## Data set of work function and density of states near the Fermi level for films with (11-20) faces

Each row of the table is one of 16 films with (11-20) faces, and the columns give the work function and density of states near the Fermi level. All values come from calculations with LDA, run in GPAW 26.7.0.

| crystal | crystal structure | film | work function (eV) | DOS within 0.2 eV of the Fermi level (states/eV per atom) |
|---|---|---|---|---|
| Cu2Au(11-20) | CdI2 type | 6.8 Å | 5.0 | 0.28 |
| BaSi2(11-20) | P6/mmm | 8.1 Å | 3.4 | 0.30 |
| MgB2(11-20) | P6/mmm | 10.6 Å | 4.7 | 0.30 |
| YTaC2(11-20) | R-3m | 8.1 Å | 3.7 | 0.32 |
| MgAg(11-20) | R-3m | 6.0 Å | 3.8 | 0.39 |
| Al3CoAu(11-20) | P3m1 | 8.2 Å | 4.9 | 0.41 |
| SrLaGe4(11-20) | P6/mmm | 4.4 Å | 3.9 | 0.42 |
| NbAlN2(11-20) | R-3m | 5.7 Å | 4.1 | 0.46 |
| CoNiSi4(11-20) | R-3m | 5.6 Å | 5.1 | 0.57 |
| TaNbC2(11-20) | P-6m2 | 9.0 Å | 4.2 | 0.57 |
| MoN(11-20) | P6_3/mmc | 5.6 Å | 4.5 | 0.58 |
| Nb2N(11-20) | P-31m | 10.5 Å | 3.7 | 0.63 |
| TaNbN2(11-20) | P-6m2 | 4.4 Å | 4.2 | 0.84 |
| TiS(11-20) | WC type | 11.2 Å | 3.8 | 0.86 |
| ScCoTeSe(11-20) | P3m1 | 5.5 Å | 4.2 | 0.95 |
| CoIrRu(11-20) | P3m1 | 5.3 Å | 5.0 | 1.44 |

CoNiSi4(11-20) has the largest work function in this set, 5.1 eV, while BaSi2(11-20) has the smallest, 3.4 eV. Comparing the density of states near the Fermi level with the work function across the table, no clear pattern appears. The 4 crystals that contain cobalt have a mean work function of 4.8 eV, and the others one of 4.1 eV.